Crystals that contain boron: mean nearest-neighbour distance, minimum optical phonon frequency and formation energy

We calculated the mean nearest-neighbour distance, minimum optical phonon frequency and formation energy of 18 crystals that contain boron. The method was PET-OMat-S+D3(BJ), and the runs were done in UPET 0.3.1.

```
crystal    structure  mean nearest-neighbour distance (Å)  min. optical phonon at Γ (cm⁻¹)  formation energy (eV/atom)
ScB6N7          Fmm2                                1.477                             -272                      -1.133
InB6N7          Fmm2                                1.481                             -128                      -0.902
B6SbN7          Fmm2                                1.483                             -326                      -0.702
InB3N4          Imm2                                1.525                             -307                      -0.148
GaB5P3N3        Amm2                                1.618                             -174                      -0.084
B3As3N8           Pm                                1.647                              -86                       0.059
AlB5Sb3N3         C2                                1.694                             -134                       0.192
AlB3P2N2        Imm2                                1.702                               33                      -0.235
GaB3P2N2        Imm2                                1.703                               22                      -0.065
AlB5P6          Amm2                                1.881                             -195                       0.176
In5BN6          P31m                                1.914                               95                      -0.106
Sc2In2BN5         Cm                                1.930                             -351                      -0.719
B3AsP2          Imm2                                1.962                              221                      -0.309
LaScB2S6         R-3                                1.995                              -61                      -1.255
BAs         wurtzite                                2.065                              122                      -0.008
MgB2Br8        P-3m1                                2.078                              -50                      -0.807
Al5B2P7         Imm2                                2.171                               88                      -0.390
MgB2I8         P-3m1                                2.306                              -39                      -0.400
```

Sorting by formation energy does not sort the minimum optical phonon frequency. The two look unrelated in this set of crystals. In the table, AlB5Sb3N3 has the highest formation energy. That value is 0.192 eV/atom. At the other end sits LaScB2S6, with -1.255 eV/atom. The table lists the phonon frequencies. Any negative value in it is really an imaginary frequency. Where one shows up, the structure is not stable in this form. Calculations like these do not tell us whether all of these crystals can be made. Some of them exist only on paper.